In the unnamed code, with PBEsol, the shear modulus, elastic constant C11, electronic permittivity and elastic constant C12 were calculated for 19 crystals of three elements, and the table reports the results.

```json
[
  {"crystal": "ScAlN2 (R-3m)", "shear modulus (GPa)": 167.1, "C11 (GPa)": 470, "electronic relative permittivity": 8.053, "C12 (GPa)": 127.6},
  {"crystal": "TaBO4 (I4_1/amd)", "shear modulus (GPa)": 164.9, "C11 (GPa)": 585, "electronic relative permittivity": 5.157, "C12 (GPa)": 42.4},
  {"crystal": "Si7SnC8 (P3m1)", "shear modulus (GPa)": 162.4, "C11 (GPa)": 447, "electronic relative permittivity": 7.539, "C12 (GPa)": 106.7},
  {"crystal": "Sr2SiO4 (I4/mmm)", "shear modulus (GPa)": 84.5, "C11 (GPa)": 230, "electronic relative permittivity": 3.846, "C12 (GPa)": 93.5},
  {"crystal": "HfNF (half-Heusler)", "shear modulus (GPa)": 83.6, "C11 (GPa)": 466, "electronic relative permittivity": 6.139, "C12 (GPa)": 104.4},
  {"crystal": "AlGa4P5 (R3m)", "shear modulus (GPa)": 51.4, "C11 (GPa)": 163, "electronic relative permittivity": 10.143, "C12 (GPa)": 51.5},
  {"crystal": "Ga5AsP4 (I-4)", "shear modulus (GPa)": 51.0, "C11 (GPa)": 140, "electronic relative permittivity": 11.105, "C12 (GPa)": 47.4},
  {"crystal": "AlGaS3 (R3c)", "shear modulus (GPa)": 44.9, "C11 (GPa)": 171, "electronic relative permittivity": 8.928, "C12 (GPa)": 77.1},
  {"crystal": "ZnBe3Se4 (P-43m)", "shear modulus (GPa)": 44.8, "C11 (GPa)": 118, "electronic relative permittivity": 6.411, "C12 (GPa)": 54.6},
  {"crystal": "Ba4SrO5 (I4/m)", "shear modulus (GPa)": 39.8, "C11 (GPa)": 136, "electronic relative permittivity": 4.226, "C12 (GPa)": 52.5},
  {"crystal": "CaIn2O4 (spinel)", "shear modulus (GPa)": 39.1, "C11 (GPa)": 160, "electronic relative permittivity": 4.074, "C12 (GPa)": 116.6},
  {"crystal": "MgHfF6 (R-3)", "shear modulus (GPa)": 36.3, "C11 (GPa)": 101, "electronic relative permittivity": 2.009, "C12 (GPa)": 18.6},
  {"crystal": "Sc6AsN5 (P31m)", "shear modulus (GPa)": 34.6, "C11 (GPa)": 185, "electronic relative permittivity": 7.951, "C12 (GPa)": 121.9},
  {"crystal": "MgZn4S5 (I-4m2)", "shear modulus (GPa)": 29.7, "C11 (GPa)": 124, "electronic relative permittivity": 5.649, "C12 (GPa)": 35.5},
  {"crystal": "CaZnO2 (R3m)", "shear modulus (GPa)": 16.6, "C11 (GPa)": 140, "electronic relative permittivity": 4.217, "C12 (GPa)": 80.5},
  {"crystal": "In2TeS4 (I4/m)", "shear modulus (GPa)": 14.6, "C11 (GPa)": 46, "electronic relative permittivity": 8.313, "C12 (GPa)": -4.7},
  {"crystal": "Li4AsH (I4_1/a)", "shear modulus (GPa)": 10.9, "C11 (GPa)": 38, "electronic relative permittivity": 7.424, "C12 (GPa)": 22.8},
  {"crystal": "HfSnS4 (I-4)", "shear modulus (GPa)": 6.7, "C11 (GPa)": 17, "electronic relative permittivity": 5.834, "C12 (GPa)": 2.3},
  {"crystal": "ScAgSe2 (I-42d)", "shear modulus (GPa)": 6.7, "C11 (GPa)": 60, "electronic relative permittivity": 7.536, "C12 (GPa)": 49.6}
]
```

The highest electronic permittivity in the table belongs to Ga5AsP4 (11.105), the lowest to MgHfF6 (2.009). The electronic permittivity gives no clear indication of the shear modulus here.

Averaged over the 3 crystals that contain gallium, the electronic permittivity comes to 10.059. For the others the mean is 5.899. Although the electronic permittivity of Si7SnC8 (7.539) is close to that of Li4AsH (7.424), the shear moduli are clearly apart, 162.4 GPa and 10.9 GPa.